Computed minimum direct gaps, crystals that contain silicon

Entries: 11 crystals that contain silicon. Columns: minimum direct gaps, as calculated with r2SCANh in VASP. These calculations use structures previously relaxed with PBE. The mean atomic mass follows directly from the formula and is not a calculated value.

| crystal | structure | mean atomic mass (u) | minimum direct gap (eV) |
|---|---|---|---|
| W2MoSi6 | C222 | 70.24 | 1.08 |
| Si6SnPb | P-42m | 61.80 | 0.32 |
| Si6GeSn | P-42m | 44.98 | 0.76 |
| Si3Ge | P-3m1 | 39.22 | 1.38 |
| SnSiO4 | Cmmm | 35.13 | 3.42 |
| SnSiO4 | P-42_1m | 35.13 | 3.38 |
| ZrSiO4 | P-42_1m | 30.55 | 4.13 |
| SiGeO4 | P-42_1m | 27.45 | 4.37 |
| SiGeO4 | Fmmm | 27.45 | 5.31 |
| Sc2TiSiO7 | Cm | 25.26 | 5.51 |
| SiO2 | P4_2/mnm | 20.03 | 6.99 |

SiO2 has the largest minimum direct gap (6.99 eV), Si6SnPb the smallest (0.32 eV). In most cases a larger minimum direct gap comes with a lower mean atomic mass. W2MoSi6 and Si6SnPb run against this: W2MoSi6 has the larger minimum direct gap (1.08 eV against 0.32 eV), yet its mean atomic mass is higher, 70.24 u against 61.80 u. Mean minimum direct gap: 4.73 eV for the 7 crystals that contain oxygen, 0.89 eV for the rest.